**Crystals that contain oxygen: band gap and shear modulus**

For 9 crystals that contain oxygen, the band gap and shear modulus given here were calculated with PBE, using the unnamed plane-wave code.

```json
[
  {"crystal": "YCoO3 (cubic perovskite)", "band gap (eV)": 0.000, "shear modulus (GPa)": 56.4},
  {"crystal": "Li2ZnSeO (P4/mmm)", "band gap (eV)": 0.222, "shear modulus (GPa)": 45.3},
  {"crystal": "Na5Li2AgO4 (C2/m)", "band gap (eV)": 1.081, "shear modulus (GPa)": 14.0},
  {"crystal": "Ba2TiSnO6 (Amm2)", "band gap (eV)": 1.982, "shear modulus (GPa)": 77.0},
  {"crystal": "Hf2Sn3O10 (Cmmm)", "band gap (eV)": 2.200, "shear modulus (GPa)": 90.8},
  {"crystal": "Ba4ZrHf2PbO12 (I4/mmm)", "band gap (eV)": 2.299, "shear modulus (GPa)": 85.1},
  {"crystal": "Y2O3 (P2_1/m)", "band gap (eV)": 2.877, "shear modulus (GPa)": 39.1},
  {"crystal": "ZrO2 (P4_2/mnm)", "band gap (eV)": 3.566, "shear modulus (GPa)": 92.6},
  {"crystal": "Ca2Al7GaO14 (P1)", "band gap (eV)": 3.769, "shear modulus (GPa)": 43.9}
]
```

The largest band gap in the table belongs to Ca2Al7GaO14 (3.769 eV), the smallest to YCoO3 (0.000 eV). Within this table, the band gap and the shear modulus show no clear relation to each other.